## Maximum zone-centre phonon frequency without LO shift, mean nearest-neighbour distance, minimum optical phonon frequency and density of crystals of space group P-62m

The table gives the maximum zone-centre phonon frequency without LO shift, mean nearest-neighbour distance, minimum optical phonon frequency and density calculated for 15 crystals of space group P-62m. The calculations were performed with SevenNet at the SevenNet-l3i5 level.

```
crystal,"max. phonon at Γ, no LO shift (cm⁻¹)",mean nearest-neighbour distance (Å),min. optical phonon at Γ (cm⁻¹),density (g/cm³)
Ta2NbP3,361.9,2.54,110,9.5
Ta5VN6,661.3,2.05,109,12.7
TiReSi,371.8,2.52,84,10.0
Zr3Al3PdIr2,309.4,2.70,69,8.8
Ta4Ru2C3N3,714.9,2.11,62,12.6
K5CuSe3,179.2,2.90,38,2.6
KNa2Te3,128.8,3.20,27,3.5
Hf3P2S3,388.4,2.55,20,7.4
Na2OsSe4,231.8,2.64,19,5.7
FePtSb,224.5,2.60,-32,12.3
YGaSi,245.3,2.65,-50,5.1
Ga6Si2B,270.4,2.58,-51,5.5
CuRhP,361.9,2.29,-110,8.6
Co2NiPtP2,469.8,2.26,-134,9.9
Y3H5C,1400.5,2.25,-197,4.2
```

Among the crystals considered, KNa2Te3 has the largest mean nearest-neighbour distance, at 3.20 Å, while the smallest mean nearest-neighbour distance, 2.05 Å, is obtained for Ta5VN6. A higher maximum zone-centre phonon frequency without LO shift is generally accompanied by a smaller mean nearest-neighbour distance, although the trend is not strict. An exception is found for Zr3Al3PdIr2 and FePtSb. The maximum zone-centre phonon frequency without LO shift of Zr3Al3PdIr2 is higher (309.4 cm⁻¹ against 224.5 cm⁻¹), yet its mean nearest-neighbour distance is larger (2.70 Å against 2.60 Å). An additional counterexample is provided by Hf3P2S3 relative to CuRhP. The higher maximum zone-centre phonon frequency without LO shift is found for Hf3P2S3 (388.4 cm⁻¹, as opposed to 361.9 cm⁻¹), while the mean nearest-neighbour distance of Hf3P2S3, at 2.55 Å, is larger than that of CuRhP at 2.29 Å. The phonon frequencies are given in the table, with imaginary frequencies shown as negative values. The appearance of an imaginary frequency indicates that the structure is not stable in this form.